# Table of work function and net spin moment per atom for films with (001) faces

This page collects calculated work function and net spin moment per atom for 9 films with (001) faces. The calculations used PBEsol in VASP 6.6.1.

| crystal | crystal structure | film | work function (eV) | net moment per atom (μB) |
|---|---|---|---|---|
| Fe2Ni(001) | Cmcm | 3.4 Å | 4.5 | 2.179 |
| HfVO4(001) | P2_1/c | 15.3 Å | 4.3 | 0.167 |
| FeCo2(001) | – | 8 Å, Fe at the surface | 5.1 | 1.933 |
| FeCo4Ru(001) | – | 8 Å, Ru at the surface | 5.2 | 1.464 |
| GdB12(001) | Fm-3m | 11.2 Å | 5.3 | 0.539 |
| MnAlGe(001) | – | 12 Å, Al at the surface | 4.6 | 0.707 |
| Ni2Pt(001) | – | 12 Å, Ni at the surface | 4.7 | 0.575 |
| FeCo2Ru(001) | – | 8 Å, Ru at the surface | 5.0 | 1.833 |
| Co(001) | fcc | 19.1 Å | 4.8 | 1.631 |

Sorting by work function does not bring any clear order into the net spin moment per atom. Of all entries, Fe2Ni(001) has the largest net spin moment per atom, 2.179 μB. HfVO4(001) has the smallest one, 0.167 μB. Averaged over the 4 crystals that contain iron, the net spin moment per atom is 1.852 μB. For the rest it is 0.724 μB.